Calculated maximum gap near the Fermi level and distance to the site's neighbours for point defects in crystals that contain niobium

I calculated the maximum gap near the Fermi level and distance to the site's neighbours of 11 point defects in crystals that contain niobium with PBEsol in VASP 6.6.1, and the table below lists the results.

| crystal | crystal structure | defect | max. gap near the Fermi level (eV) | mean distance to neighbours (Å) |
|---|---|---|---|---|
| NbO2 | I4_1/a | Sb-doped, cell of 24 atoms | 0.3 | 2.19 |
| TaNbN2 | Imm2 | 11.1% Zr | 0.4 | 2.27 |
| NbFeSb | half-Heusler | Ge-doped, cell of 24 atoms | 0.5 | 2.51 |
| NbCu3Se4 | P-42m | Ta-doped, −3% biaxial strain in the (001) plane, cell of 32 atoms | 1.2 | 2.63 |
| Li2NbBiO6 | R-3 | 14.3% Sn | 1.6 | 2.07 |
| Li2NbAgS4 | P-42m | 12.5% Br | 1.7 | 2.77 |
| LiNbO2 | P6_3/mmc | 12.5% Na | 1.7 | 2.20 |
| LiNbO3 | R-3 | Pb-doped, cell of 40 atoms | 2.5 | 2.42 |
| Ba4Nb2O9 | P6_3/m | Ti-doped, cell of 30 atoms | 3.5 | 1.84 |
| LaNbO4 | C2/c | Y-doped, cell of 24 atoms | 3.6 | 2.38 |
| Y2TaNbO8 | C2 | Ba-doped, cell of 24 atoms | 3.6 | 2.58 |

The distance to the site's neighbours hardly differs between Sb-doped NbO2 (2.19 Å) and LiNbO2 with 12.5% Na (2.20 Å), while the maximum gap near the Fermi level does, 0.3 eV against 1.7 eV. In this set the maximum gap near the Fermi level does not follow the distance to the site's neighbours in any clear way. The 7 crystals that contain oxygen have a mean maximum gap near the Fermi level of 2.4 eV, the others one of 0.9 eV.